Comparing crystals of the Cu3Au type by density of states near the Fermi level and Fermi velocity

For 14 crystals of the Cu3Au type, we calculated the density of states near the Fermi level and Fermi velocity with LDA, using FLEUR, and gathered the results in the table. The atomic positions and cell shapes come from an earlier relaxation with PBE. The mean atomic mass is not a calculated result. It follows directly from each crystal's formula.

| crystal | mean atomic mass (u) | DOS within 0.2 eV of the Fermi level (states/eV per atom) | mean Fermi velocity (×10⁵ m/s) |
|---|---|---|---|
| Ag3Sn | 111 | 0.3 | 11.246 |
| AlCu3 | 54 | 0.3 | 10.529 |
| ScAl3 | 31 | 0.3 | 7.089 |
| TaIr3 | 189 | 0.4 | 5.871 |
| TaRu3 | 121 | 1.2 | 4.685 |
| NiCu3 | 62 | 0.6 | 4.629 |
| AlPt3 | 153 | 0.7 | 3.762 |
| VAg3 | 94 | 0.8 | 3.255 |
| LiPd3 | 82 | 1.0 | 3.101 |
| Pt3Sn | 176 | 0.3 | 2.980 |
| FePt3 | 160 | 1.3 | 2.884 |
| FeCo3 | 58 | 1.3 | 2.822 |
| Ti3Sn | 66 | 1.5 | 1.862 |
| FeAg3 | 95 | 1.9 | 1.766 |

Ag3Sn has the highest Fermi velocity in the table, at 11.246 ×10⁵ m/s, and FeAg3 the lowest, at 1.766 ×10⁵ m/s. Crystals with a higher Fermi velocity tend to have a lower density of states near the Fermi level, though not in every case. TaRu3 and Pt3Sn go against this trend. TaRu3 has the higher Fermi velocity (4.685 ×10⁵ m/s against 2.980 ×10⁵ m/s), yet its density of states near the Fermi level is higher, at 1.2 states/eV per atom against 0.3 states/eV per atom. The 3 crystals that contain aluminium have a mean Fermi velocity of 7.127 ×10⁵ m/s, compared with 4.100 ×10⁵ m/s for the rest.